Crystals of space group P4/mmm: volume per atom, effective electron mass and minimum direct gap

The following table contains calculated values of the volume per atom, effective electron mass and minimum direct gap for 11 crystals of space group P4/mmm. The calculations were carried out in VASP with LDA.

| crystal | volume per atom (Å³) | electron mass (mₑ) | minimum direct gap (eV) |
|---|---|---|---|
| RbKPb2Cl6 | 33.49 | 0.22 | 1.5 |
| Cs2LiBiCl6 | 28.76 | 0.20 | 1.2 |
| Rb2LiBiCl6 | 28.32 | 0.20 | 1.3 |
| K2LiBiCl6 | 28.01 | 0.19 | 1.4 |
| Na2CaH2Cl2 | 21.62 | 0.58 | 2.2 |
| ZrSnPb2O6 | 13.57 | 0.27 | 2.4 |
| HfSnPb2O6 | 13.38 | 0.27 | 2.4 |
| InPb2PO6 | 12.06 | 0.30 | 0.9 |
| KLaTi2O6 | 11.49 | 0.58 | 2.0 |
| La2AlGaO6 | 10.88 | 0.54 | 3.6 |
| Al5InN6 | 8.98 | 0.41 | 3.6 |

A mean effective electron mass of 0.20 mₑ is found for the 3 crystals that contain bismuth, compared with 0.40 mₑ for the rest. A larger effective electron mass tends to go with a smaller volume per atom in this table. An exception is found in RbKPb2Cl6 and K2LiBiCl6: RbKPb2Cl6 has the larger effective electron mass of the two (0.22 mₑ against 0.19 mₑ), yet its volume per atom is larger than that of K2LiBiCl6 (33.49 Å³ against 28.01 Å³). Na2CaH2Cl2 and InPb2PO6 constitute a further counterexample. The larger effective electron mass is obtained for Na2CaH2Cl2, at 0.58 mₑ compared with 0.30 mₑ for InPb2PO6. Nevertheless, the volume per atom of Na2CaH2Cl2 (21.62 Å³) is larger than the 12.06 Å³ calculated for InPb2PO6.

Calculations of this kind do not show whether all of these crystals can be made, and some of them exist only on paper.